Calculations with PBEsol in VASP were carried out for 9 crystals that contain nickel, and the resulting volume per atom, density and maximum atomic spin moment are collected below.

| crystal | volume per atom (Å³) | density (g/cm³) | max. spin moment of an atom (μB) |
|---|---|---|---|
| FeNi2O3 (P-3m1) | 9.1 | 6.76 | 3.49 |
| FeNi2Pt3 (P2/m) | 13.0 | 16.11 | 2.91 |
| FeNi9Pt2 (P4/mmm) | 11.3 | 11.92 | 2.82 |
| MnNiO3 (R3) | 9.1 | 5.88 | 2.77 |
| MnCo2Ni4Pd (Pmm2) | 11.1 | 9.63 | 2.63 |
| Fe2NiPdB2 (Cm) | 9.5 | 8.72 | 2.29 |
| Co3Ni3Pd (R3) | 11.0 | 9.86 | 1.70 |
| CoNi7 (Fm-3m) | 10.4 | 9.40 | 1.68 |
| Al2CoNi3 (P4mm) | 11.2 | 7.15 | 0.53 |

On the whole, the volume per atom is larger where the density is higher, although the tendency is not strict. One departure from this is found for Co3Ni3Pd compared with Al2CoNi3. The density is higher for Co3Ni3Pd (9.86 g/cm³ against 7.15 g/cm³), but the volume per atom is smaller (11.0 Å³ against 11.2 Å³). Mean atomic mass divided by volume per atom gives the density. When u and Å³ are used, the value is converted to g/cm³ with a factor of 1.6605.